### Calculated densities of states near the Fermi level of crystals that contain aluminium

The table below lists the densities of states near the Fermi level of 15 crystals that contain aluminium, which we calculate with WC in SIESTA 5.4.2. We relax the crystal structures with PBE before these calculations. We take the mean atomic mass from the formula, not from the calculations.

```
crystal	mean atomic mass (u)	DOS within 0.2 eV of the Fermi level (states/eV per atom)
AlCuH4 (Cmmm)	16	0.02
Ti2AlN3 (P-3m1)	27	0.26
MgAl2GeC (P3m1)	33	0.20
Ti2AlC (P6_3/mmc)	34	0.34
Al5Co2 (C2/m)	36	0.39
Al4NiCu (P4/mmm)	38	0.34
Al2CuGeC (P3m1)	40	0.25
Al4Ni3 (C2/m)	41	0.50
AlCo (CsCl type)	43	0.45
AlCo (P2_13)	43	0.86
Al4CuRh (P4/mmm)	46	0.47
Al2CoNi2 (I4/mmm)	46	0.53
TiAl4Co2Mo (Pmm2)	46	0.90
LaAl4 (I4/mmm)	49	0.50
TiAlBi2O6 (P4/mmm)	59	0.28
```

The density of states near the Fermi level ranges from 0.02 states/eV per atom for AlCuH4 to 0.90 states/eV per atom for TiAl4Co2Mo. Crystals with a higher density of states near the Fermi level mostly have a higher mean atomic mass as well. One departure is seen for Al4Ni3, whose density of states near the Fermi level of 0.50 states/eV per atom is higher than the 0.28 states/eV per atom of TiAlBi2O6, while its mean atomic mass of 41 u is lower than the 59 u of TiAlBi2O6. The 5 crystals that contain cobalt have a mean density of states near the Fermi level of 0.63 states/eV per atom, the others one of 0.32 states/eV per atom.